For 12 crystals that contain oxygen I calculated the minimum direct gap and effective electron mass with WC, using Quantum ESPRESSO 7.5, and collected the results below. All structures come from an earlier relaxation with PBE.

| crystal | minimum direct gap (eV) | electron mass (mₑ) |
|---|---|---|
| Ba2TiSnO6 (Fm-3m) | 2.715 | 0.46 |
| Mg2ZrSnO6 (P4/mmm) | 1.018 | 0.24 |
| LaAlO3 (cubic perovskite) | 3.514 | 0.56 |
| Ba2Bi2O5 (P2_1/c) | 2.064 | 0.65 |
| Ba2TiPbO6 (Fm-3m) | 1.324 | 0.36 |
| AlGa2InO6 (Cm) | 1.645 | 0.24 |
| Ba2HfTiO6 (Fm-3m) | 2.395 | 0.66 |
| La2ScAlO6 (P4/mmm) | 2.904 | 0.55 |
| SiGeSn2O8 (Cmm2) | 1.057 | 0.21 |
| HfAl2PbO6 (Imm2) | 3.324 | 1.12 |
| Ba2ZrTiO6 (Fm-3m) | 2.288 | 0.61 |
| Ba2TiSnO6 (Amm2) | 2.289 | 0.42 |

Of all the crystals here, Mg2ZrSnO6 has the smallest minimum direct gap, 1.018 eV, and LaAlO3 the largest, 3.514 eV. As a rule, though with exceptions, the effective electron mass is larger where the minimum direct gap is larger. This does not hold for Ba2TiSnO6 (Fm-3m) and Ba2Bi2O5, though: the minimum direct gap of Ba2TiSnO6 (Fm-3m) is larger (2.715 eV compared with 2.064 eV), yet its effective electron mass is smaller than that of Ba2Bi2O5 (0.46 mₑ compared with 0.65 mₑ). 4 of the crystals contain aluminium. Their minimum direct gap averages 2.847 eV, while the others come to 1.894 eV. Calculations like these don't tell us whether all of these crystals can actually be made. Some of them exist only on paper.